For 9 crystals that contain silicon, the table gives minimum direct gaps. The values come from LAK calculations run in VASP 6.6.1. Geometries come from a prior relaxation with r2SCAN. The column of mean atomic mass is taken from the formulas alone.

```
crystal               mean atomic mass (u)  minimum direct gap (eV)
Si7Sn9 (Cm)                           79.1                      0.5
Si3GeSn4 (Pmm2)                       79.0                      0.2
SiGe4Sn (I-4m2)                       72.9                      0.6
Si2Ge3Sn (Imm2)                       65.5                      1.1
CaSiAsP (I2_12_12_1)                  43.5                      2.0
ZrHfSi2O8 (P2)                        37.8                      4.8
Na2CdSiO4 (C222_1)                    31.3                      3.1
Si3GeO8 (C2)                          23.7                      5.5
SiC (zinc blende)                     20.0                      5.5
```

- Crystals with a larger minimum direct gap mostly have a lower mean atomic mass.
- Si7Sn9 and Si3GeSn4 go against this: Si7Sn9 has the larger minimum direct gap of the two (0.5 eV against 0.2 eV), yet its mean atomic mass is higher, 79.1 u against 79.0 u.
- The mean minimum direct gap is 0.6 eV among the 4 crystals that contain tin and 4.2 eV among the others.